## Band gap and effective hole mass of crystals that contain indium: calculated values

For 15 crystals that contain indium, the band gap and effective hole mass were calculated with PBE, using CP2K 2026.2, and are listed below. The geometries had been relaxed with PBEsol before the present calculations.

```
crystal             band gap (eV)  hole mass (mₑ)
YAl2InO6 (R3)               3.444             1.6
AlGaIn2O6 (R-3)             1.988             1.4
Ga3InB2N6 (P3m1)            0.925             0.7
AlGaInN3 (Imm2)             1.206             0.4
Al2GaInP4 (P3m1)            1.185             0.3
Sc3AlInN5 (Imm2)            1.065             0.5
Ba2TaInO6 (P4/mmm)          0.705             0.6
Y3Ga3In2N8 (Cm)             1.154             1.5
ScGa2InO6 (P-3m1)           2.158             2.3
Al4InSb2As3 (R3m)           0.458             0.2
AlGa2InO6 (R3)              2.684             1.6
Ga4In3P7 (R3m)              0.781             0.2
GaIn2P3 (Cm)                0.799             0.2
GaIn6P7 (R3m)               0.513             0.1
Sc2Ga2InN5 (R-3m)           1.610             0.7
```

Of all entries, YAl2InO6 has the largest band gap (3.444 eV) and Al4InSb2As3 the smallest band gap (0.458 eV). The band gap and the effective hole mass tend to rise together: where the band gap is larger, the effective hole mass is mostly larger as well. AlGaInN3 and Ga3InB2N6 depart from this tendency. The band gap of AlGaInN3 is larger (1.206 eV against 0.925 eV), but its effective hole mass is smaller (0.4 mₑ against 0.7 mₑ). The mean band gap is 2.196 eV among the 5 crystals that contain oxygen and 0.970 eV among the others.